The table below lists the gap between filled and empty levels, maximum shift of a host atom and outward shift of the neighbours of 11 oxygen vacancies in crystals that contain oxygen, all calculated with PBEsol in VASP 6.6.1.

```
crystal    crystal structure                                                     defect  gap between filled and empty levels (eV)  max. shift of a host atom (Å)  mean outward shift of neighbours (Å)
SrTiO3                I4/mcm                  O vacancy (6-fold site), cell of 39 atoms                                       0.0                          0.160                                 0.139
K2ZrO3                  Pnma                 O vacancy (next to 2 Zr), cell of 23 atoms                                       1.0                          0.099                                 0.075
La2O3                  P-3m1                  O vacancy (6-fold site), cell of 29 atoms                                       0.4                          0.069                                 0.069
NaInO2                  R-3m                                O vacancy, cell of 27 atoms                                       1.5                          0.092                                 0.023
InFe3O6                   R3                  O vacancy (site 2 of 2), cell of 39 atoms                                       0.0                          0.200                                −0.003
AlGaIn2O6                 R3                  O vacancy (site 2 of 2), cell of 39 atoms                                       1.5                          0.394                                −0.032
Si2GeSnO8                 Pm                  O vacancy (site 7 of 8), cell of 47 atoms                                       2.7                          0.190                                −0.047
Pb2TeO5                 C2/c                  O vacancy (site 2 of 3), cell of 31 atoms                                       2.0                          0.424                                −0.116
GaInCu2O4               P2/m  O vacancy (next to 1 Cu, 1 Ga and 2 In), cell of 31 atoms                                       1.2                          0.469                                −0.148
LuPO4               I4_1/amd                                O vacancy, cell of 35 atoms                                       4.3                          0.177                                −0.169
SiGeSn2O8               Cmmm  O vacancy (next to 1 Ge, 1 Si and 1 Sn), cell of 23 atoms                                       1.9                          0.786                                −0.171
```

There is a general tendency for the maximum shift of a host atom to be smaller where the outward shift of the neighbours is larger, with some exceptions. The O vacancy in AlGaIn2O6 and the O vacancy in LuPO4 go against it. The outward shift of the neighbours of the O vacancy in AlGaIn2O6 is larger than that of the O vacancy in LuPO4 (−0.032 Å and −0.169 Å), but the maximum shift of a host atom of the O vacancy in AlGaIn2O6 is larger: 0.394 Å compared with 0.177 Å. The maximum shift of a host atom ranges from 0.069 Å for the O vacancy in La2O3 up to 0.786 Å for the O vacancy in SiGeSn2O8.